Table of change in volume per atom and gap between filled and empty levels for rhodium-doped crystals

This entry records change in volume per atom and gap between filled and empty levels of 8 rhodium-doped crystals. The values were calculated with r2SCAN, using VASP 6.6.1.

\begin{tabular}{lrrrr}
\hline
crystal & crystal structure & defect & change in volume (\%) & gap between filled and empty levels (eV) \\
\hline
Cu2ZnSnS4 & I-4 & Rh-doped, cell of 32 atoms & -0.33 & 0.00 \\
HgTe & zinc blende & Rh-doped, cell of 32 atoms & -2.04 & 0.00 \\
ZrO2 & P2\_1/c & Rh-doped, cell of 24 atoms & -0.75 & 0.51 \\
HfO2 & P4\_2/nmc & Rh-doped, cell of 24 atoms & 0.62 & 0.96 \\
SrTiO3 & I4/mcm & Rh-doped, cell of 40 atoms & 0.05 & 0.05 \\
ZnO & wurtzite & Rh-doped, cell of 36 atoms & 1.32 & 0.39 \\
InCuSe2 & I-42d & Rh-doped, cell of 32 atoms & -2.29 & 0.00 \\
WO3 & P4/ncc & Rh-doped, cell of 32 atoms & -1.07 & 0.00 \\
\hline
\end{tabular}

The largest change in volume per atom was found for Rh-doped ZnO, at 1.32 %. The smallest change in volume per atom was that of Rh-doped InCuSe2, at -2.29 %. In most pairs of crystals, the one with the larger change in volume per atom also had the larger gap between filled and empty levels. The comparison of Rh-doped SrTiO3 with Rh-doped ZrO2 ran the other way. With 0.05 % against -0.75 %, Rh-doped SrTiO3 had the larger change in volume per atom, yet its gap between filled and empty levels of 0.05 eV was smaller than the 0.51 eV of Rh-doped ZrO2. A mean change in volume per atom of 0.03 % was found for the 5 crystals that contain oxygen, and of -1.55 % for the others.